**Calculated maximum atomic spin moment, formation energy and volume per atom of crystals of space group I4/mcm**

Consider the following 11 crystals of space group I4/mcm. Their maximum atomic spin moment, formation energy and volume per atom were calculated using VASP at the PBE+U level, and the results are given in the table. The mean atomic mass listed here is fixed by the formula and is not part of the computed data.

| crystal | max. spin moment of an atom (μB) | mean atomic mass (u) | formation energy (eV/atom) | volume per atom (Å³) |
|---|---|---|---|---|
| EuGa2Cu4 | 6.74 | 77.9 | -0.228 | 16.6 |
| La4EuZn2Bi | 6.76 | 130.9 | -0.416 | 31.6 |
| CaGd4ZnPd2 | 7.08 | 118.4 | -0.476 | 26.2 |
| BaSr2MnO5 | 2.88 | 49.7 | -2.713 | 15.9 |
| Cs4MnCuF8 | 4.68 | 57.3 | -2.764 | 20.7 |
| Ba3CrO5 | 1.94 | 60.4 | -2.798 | 17.8 |
| Ba3FeO4F | 4.14 | 61.2 | -2.882 | 17.6 |
| Sr3FeO4F | 4.15 | 44.6 | -2.925 | 15.1 |
| Ca3FeO4F | 4.14 | 28.8 | -2.967 | 13.0 |
| LaMn2F11 | 2.96 | 32.7 | -3.035 | 14.3 |
| BaLa2MnO5 | 4.45 | 61.1 | -3.219 | 16.0 |

No crystal in the table exceeds the formation energy of EuGa2Cu4, which is -0.228 eV/atom, and none falls below that of BaLa2MnO5, which is -3.219 eV/atom. Crystals with a larger volume per atom tend, on the whole, to have a higher formation energy as well.

This does not hold for every pair. Although the volume per atom of Cs4MnCuF8 (20.7 Å³) is larger than that of EuGa2Cu4 (16.6 Å³), the formation energy of Cs4MnCuF8 is lower: -2.764 eV/atom against -0.228 eV/atom. A further case runs against the trend. For Ba3FeO4F the volume per atom is 17.6 Å³ and for BaSr2MnO5 it is 15.9 Å³, so Ba3FeO4F has the larger volume per atom. Even so, the formation energy of Ba3FeO4F, -2.882 eV/atom, is lower than the -2.713 eV/atom of BaSr2MnO5. Going down the group, the formation energy increases without a break: Ca3FeO4F -2.967 eV/atom, Sr3FeO4F -2.925 eV/atom, Ba3FeO4F -2.882 eV/atom. These calculations say nothing about whether each crystal can be made, and a number of them exist only on paper.